Computed shear modulus, density and birefringence of selected crystals of four elements

The calculations used PBE as implemented in VASP. They were carried out for 12 crystals of four elements. The table gives the resulting shear modulus, density and birefringence.

```
crystal             shear modulus (GPa)  density (g/cm³)  birefringence, extraordinary less ordinary index
BaSrHf2O6 (P4/mmm)                  100             7.76                                            −0.001
Li2TaNbO6 (P4/m)                     99             5.51                                            −0.003
MgHf2ZnO6 (R3)                       84             7.65                                            −0.023
YAl2InO6 (R3)                        76             5.23                                            −0.085
ZrHfGeO6 (P3m1)                      73             7.68                                            −0.061
LuY2ScO6 (R3)                        70             6.01                                            −0.061
MgZnRh4O8 (F-43m)                    56             6.53                                             0.000
AlIn2BO6 (R32)                       52             5.14                                            −0.078
PbSbAsO6 (P312)                      47             6.47                                            −0.039
BaNbAsO6 (P312)                      38             4.90                                            −0.316
CsRbSiF6 (F-43m)                      7             3.44                                             0.000
CsKICl (R3m)                          6             3.08                                             0.000
```

The highest shear modulus in the table belongs to BaSrHf2O6, with 100 GPa. The lowest belongs to CsKICl, with 6 GPa. The density and the shear modulus tend to rise together. This holds for most, though not necessarily all, entries. Compare ZrHfGeO6 with Li2TaNbO6. ZrHfGeO6 has the higher density of the two, 7.68 g/cm³ against 5.51 g/cm³. Its shear modulus is still lower, 73 GPa against 99 GPa. This pair is an exception. Split the table into the 3 crystals that contain hafnium and the others. The mean shear modulus is 86 GPa in the first group. It is 50 GPa in the second.

PBE usually gives volumes slightly larger than measured. Densities are therefore slightly too low.